Calculated volume per atom and formation energy for crystals of three elements

For 14 crystals of three elements, the volume per atom and formation energy were calculated with MACE-MPA-0+D3(BJ) using MACE 0.3.16, and the table gives the results.

| crystal | volume per atom (Å³) | formation energy (eV/atom) |
|---|---|---|
| GaBAs2 (R3m) | 18.12 | 0.085 |
| Bi4Sb2Te9 (C2/m) | 33.17 | −0.216 |
| Bi2Te2S (Cm) | 30.29 | −0.236 |
| Al6GaP7 (Cm) | 20.16 | −0.558 |
| MgPSe3 (R-3) | 23.90 | −0.647 |
| Zr3Ge3N8 (Imm2) | 12.12 | −0.706 |
| Zn5PbS6 (P3m1) | 21.32 | −0.760 |
| BaMg2As2 (P-3m1) | 26.40 | −0.953 |
| BaPSe3 (P2_1/c) | 28.68 | −1.058 |
| ZnCd5O6 (P-3m1) | 12.65 | −1.242 |
| GeCO4 (C2) | 14.33 | −1.488 |
| ScAlN2 (P-4m2) | 12.24 | −1.532 |
| ZrTi3O8 (Cmmm) | 11.12 | −3.268 |
| Sc2Si2O7 (P2_1/m) | 11.35 | −3.337 |

Crystals with a larger volume per atom mostly have a higher formation energy as well. The tendency fails for BaPSe3 and GaBAs2. Although BaPSe3 has the larger volume per atom, 28.68 Å³ against 18.12 Å³, its formation energy of −1.058 eV/atom is lower than the 0.085 eV/atom of GaBAs2. The comparison of BaMg2As2 with Al6GaP7 gives one more exception. Although BaMg2As2 has the larger volume per atom (26.40 Å³ against 20.16 Å³), its formation energy is lower than that of Al6GaP7 (−0.953 eV/atom against −0.558 eV/atom). Of the crystals listed, 4 contain oxygen. Their mean volume per atom is 12.36 Å³, while that of the others is 22.64 Å³. Bi4Sb2Te9 has the largest volume per atom, 33.17 Å³, while ZrTi3O8 has the smallest, 11.12 Å³.